Calculated electron affinity, ionisation energy and minimum direct gap for 10 single layers (rSCAN, GPAW). The crystal structures used here come from relaxations done with PBE.

| crystal | electron affinity (eV) | ionisation energy (eV) | minimum direct gap (eV) |
|---|---|---|---|
| MgCdCl4 | 3.65 | 8.4 | 4.79 |
| PtSnS4 | 5.06 | 6.5 | 1.94 |
| CaCdCl4 | 3.88 | 8.5 | 4.70 |
| Bi3SbTe6 | 4.47 | 5.5 | 1.30 |
| HfSnS4 | 6.35 | 7.0 | 1.33 |
| Bi2Te3 | 4.53 | 5.7 | 1.45 |
| ZnCdCl4 | 3.70 | 8.3 | 4.64 |
| TiSnS4 | 6.48 | 6.8 | 0.98 |
| Sb2Se3 | 4.47 | 5.4 | 1.08 |
| NbIrS4 | 5.10 | 5.4 | 0.59 |

Most crystals with a higher ionisation energy have a larger minimum direct gap too, but the trend is not strict. HfSnS4 goes against this: its ionisation energy is higher than that of PtSnS4 (7.0 eV against 6.5 eV), yet its minimum direct gap of 1.33 eV is smaller than the 1.94 eV of PtSnS4. A further case: ionisation energy is 6.8 eV for TiSnS4 and 5.5 eV for Bi3SbTe6, so TiSnS4 has the higher ionisation energy. Even so, the minimum direct gap of TiSnS4 (0.98 eV) is smaller than that of Bi3SbTe6 (1.30 eV). Averaged over the 3 crystals that contain chlorine, the ionisation energy is 8.4 eV. The remaining crystals average 6.0 eV.